Density and volume per atom in a set of crystals of two elements

For 10 crystals of two elements, I computed the density and volume per atom with VASP 6.6.1 at the LDA level, and the results are collected in the following table.

| crystal | density (g/cm³) | volume per atom (Å³) |
|---|---|---|
| ZrP2 (Pnma) | 5.31 | 16.0 |
| CdAu (WC type) | 14.47 | 17.8 |
| AlNi (rock salt) | 5.31 | 13.4 |
| TiAl (CsCl type) | 4.07 | 15.3 |
| Ti3Al (Fm-3m) | 4.53 | 15.6 |
| TiRh (CsCl type) | 8.85 | 14.2 |
| RhSi (Pnma) | 8.18 | 13.3 |
| Ba3Lu (Cu3Au type) | 5.58 | 43.6 |
| CaO (rock salt) | 3.55 | 13.1 |
| TaO3 (ReO3 type) | 6.41 | 14.8 |

No clear trend links the densities in the table to the volumes per atom. In a crystal, density follows from two quantities: the mean atomic mass and the volume per atom, the first divided by the second. With u and Å³ as units, multiplication by 1.6605 converts this to g/cm³. Of the crystals in the table, 3 contain aluminium. Their mean density is 4.64 g/cm³, compared with 7.48 g/cm³ for the remaining ones. The density is highest for CdAu and lowest for CaO, with values of 14.47 g/cm³ and 3.55 g/cm³.

LDA generally gives slightly smaller volumes than measured, and hence slightly higher densities.